Elemental crystals: elastic constant C11, elastic constant C12 and Young's modulus

Below are revPBE+D3(BJ) results for 6 elemental crystals. The calculations were run in CP2K and give the elastic constant C11, elastic constant C12 and Young's modulus of each crystal.

```
crystal      C11 (GPa)  C12 (GPa)  Young's modulus (GPa)
Ag (fcc)        145.10        104                    106
Al (fcc)        152.54         67                    124
Cd (hcp)        129.91         51                     63
Tl (hcp)         35.80         28                     21
Te (P3_221)      64.69         12                     68
Se (P3_221)      51.31         10                     63
```

In this table, elastic constant C11 and elastic constant C12 mostly rise together. A few crystals may depart from this. Compare Al with Ag. The elastic constant C11 is 152.54 GPa for Al and 145.10 GPa for Ag. The elastic constant C12, however, is 67 GPa for Al and 104 GPa for Ag, so that of Al is lower.